## Band gap and ionisation energy across films that contain gallium

We calculate the band gap and ionisation energy of 15 films that contain gallium with LDA, running the unnamed code, and collect the results in this table.

```json
[
  {"crystal": "Ga2O3(001)", "crystal structure": "C2/m", "film": "22.3 Å", "band gap (eV)": 1.3, "ionisation energy (eV)": 7.1},
  {"crystal": "Al2GaP3(11-20)", "crystal structure": "P3m1", "film": "3.8 Å", "band gap (eV)": 2.0, "ionisation energy (eV)": 6.0},
  {"crystal": "GaAlP2(11-20)", "crystal structure": "P3m1", "film": "7.6 Å", "band gap (eV)": 1.7, "ionisation energy (eV)": 5.8},
  {"crystal": "Ga5AsP2N2(11-20)", "crystal structure": "R3m", "film": "3.6 Å", "band gap (eV)": 2.1, "ionisation energy (eV)": 5.8},
  {"crystal": "Ga2SbP(11-20)", "crystal structure": "–", "film": "8 Å, P at the surface", "band gap (eV)": 1.2, "ionisation energy (eV)": 5.4},
  {"crystal": "Al2Ga2As3P(11-20)", "crystal structure": "R3m", "film": "7.9 Å", "band gap (eV)": 1.0, "ionisation energy (eV)": 5.4},
  {"crystal": "Ga3AsP2(11-20)", "crystal structure": "P3m1", "film": "7.7 Å", "band gap (eV)": 1.0, "ionisation energy (eV)": 5.4},
  {"crystal": "GaCuO2(10-10)", "crystal structure": "P6_3/mmc", "film": "5.1 Å", "band gap (eV)": 0.9, "ionisation energy (eV)": 5.3},
  {"crystal": "Ga2In3As2P3(010)", "crystal structure": "Imm2", "film": "4.0 Å", "band gap (eV)": 1.2, "ionisation energy (eV)": 5.3},
  {"crystal": "Ga2SbAs(11-20)", "crystal structure": "–", "film": "8 Å, As at the surface", "band gap (eV)": 1.1, "ionisation energy (eV)": 5.2},
  {"crystal": "GaIn3Te4(100)", "crystal structure": "I-42m", "film": "8.2 Å", "band gap (eV)": 0.4, "ionisation energy (eV)": 5.1},
  {"crystal": "GaSb(110)", "crystal structure": "zinc blende", "film": "4.3 Å", "band gap (eV)": 0.9, "ionisation energy (eV)": 5.0},
  {"crystal": "Al2GaInN4(100)", "crystal structure": "I-4", "film": "11.3 Å", "band gap (eV)": 0.3, "ionisation energy (eV)": 5.0},
  {"crystal": "AlGaBiAs(11-20)", "crystal structure": "R3m", "film": "10.5 Å", "band gap (eV)": 0.3, "ionisation energy (eV)": 4.7},
  {"crystal": "Ga2BiAs(11-20)", "crystal structure": "R3m", "film": "8.4 Å", "band gap (eV)": 0.5, "ionisation energy (eV)": 4.6}
]
```

A larger band gap generally goes with a higher ionisation energy in this table. Ga5AsP2N2(11-20) and Ga2O3(001) run against this tendency: Ga5AsP2N2(11-20) has the larger band gap (2.1 eV against 1.3 eV), yet its ionisation energy is lower (5.8 eV against 7.1 eV).